# Calculated work function and maximum atomic spin moment for films with (0001) faces

For 7 films with (0001) faces the calculated work function and maximum atomic spin moment are given below. The calculations used PW91 and were run in SIESTA 5.4.2. The crystal structures had been relaxed with PBEsol before these calculations.

```
crystal       crystal structure                     film  work function (eV)  max. spin moment of an atom (μB)
Mn3Sn(0001)            P6_3/mmc                    8.5 Å                4.22                               3.0
GaFe3(0001)            P6_3/mmc                    4.1 Å                4.65                               2.5
FeCoPd(0001)                  –  12 Å, Pd at the surface                4.85                               2.7
FeCo2(0001)                   –  12 Å, Co at the surface                4.87                               2.5
FeCoPt(0001)                  –  12 Å, Pt at the surface                5.14                               2.7
FeCoIr(0001)                  –  12 Å, Ir at the surface                5.25                               2.3
CoIr2(0001)           CdI2 type                    6.4 Å                5.35                               1.9
```

Broadly, a larger maximum atomic spin moment comes with a smaller work function in this table, although the pattern is not strict. For FeCoPt(0001) and GaFe3(0001) the order is different: FeCoPt(0001) has the larger maximum atomic spin moment (2.7 μB versus 2.5 μB), while its work function (5.14 eV) is larger than that of GaFe3(0001) (4.65 eV). The work function is largest for CoIr2(0001), with 5.35 eV, and smallest for Mn3Sn(0001), with 4.22 eV.